Results for crystals that contain aluminium: minimum direct gap, volume per atom and effective electron mass

We report the calculated minimum direct gap, volume per atom and effective electron mass of 13 crystals that contain aluminium. All values come from PBE+D4 runs in VASP.

\begin{tabular}{lrrrr}
\hline
crystal & structure & minimum direct gap (eV) & volume per atom (Å³) & electron mass (mₑ) \\
\hline
LaAlO3 & cubic perovskite & 3.643 & 10.834 & 0.56 \\
Al2Ga2AsP3 & Fmm2 & 1.595 & 20.754 & 0.34 \\
AlP & zinc blende & 3.352 & 20.237 & 0.32 \\
AlAs & zinc blende & 2.030 & 22.762 & 0.32 \\
AlN & wurtzite & 4.255 & 10.382 & 0.30 \\
Sr2AlSbO6 & Fm-3m & 2.063 & 11.906 & 0.29 \\
NaAlTe2 & I4/mcm & 1.241 & 27.831 & 0.28 \\
Al5AuS8 & F-43m & 1.314 & 18.116 & 0.23 \\
AlGaIn2O6 & P-6m2 & 2.088 & 11.388 & 0.23 \\
AlIn2N3 & Cmc2\_1 & 0.686 & 13.693 & 0.11 \\
AlGaIn2S6 & P-6m2 & 0.420 & 20.724 & 0.10 \\
AlInAs2 & P-4m2 & 0.699 & 25.417 & 0.06 \\
InAlSb2 & P-4m2 & 0.533 & 31.830 & 0.04 \\
\hline
\end{tabular}

Crystals with a larger minimum direct gap tend to have a smaller volume per atom. Compared with AlIn2N3, AlAs has a larger minimum direct gap, 2.030 eV against 0.686 eV, and nevertheless a larger volume per atom, 22.762 Å³ against 13.693 Å³. Not all of these crystals are known to be synthesisable, and calculations alone cannot settle the question. Some exist only on paper.